The table lists the density of states near the Fermi level and net spin moment per atom of 6 crystals of space group P4/mmm, calculated with BEEF-vdW in VASP 6.6.1. Structure relaxation was done separately, with PBEsol.

| crystal | DOS within 0.2 eV of the Fermi level (states/eV per atom) | net moment per atom (μB) |
|---|---|---|
| GaCo4Ni3 | 1.19 | 0.957 |
| Fe2Co5Ni2Si | 1.05 | 1.212 |
| GaFe3Co4 | 0.52 | 1.774 |
| Gd4BiSbN4 | 0.55 | 2.466 |
| Gd4BiSbS4 | 0.61 | 2.763 |
| Gd4BiSbC4 | 0.35 | 2.770 |

The density of states near the Fermi level tends to be lower where the net spin moment per atom is larger. Gd4BiSbS4 runs against this: its net spin moment per atom is larger than that of GaFe3Co4 (2.763 μB against 1.774 μB), but its density of states near the Fermi level is higher (0.61 states/eV per atom against 0.52 states/eV per atom).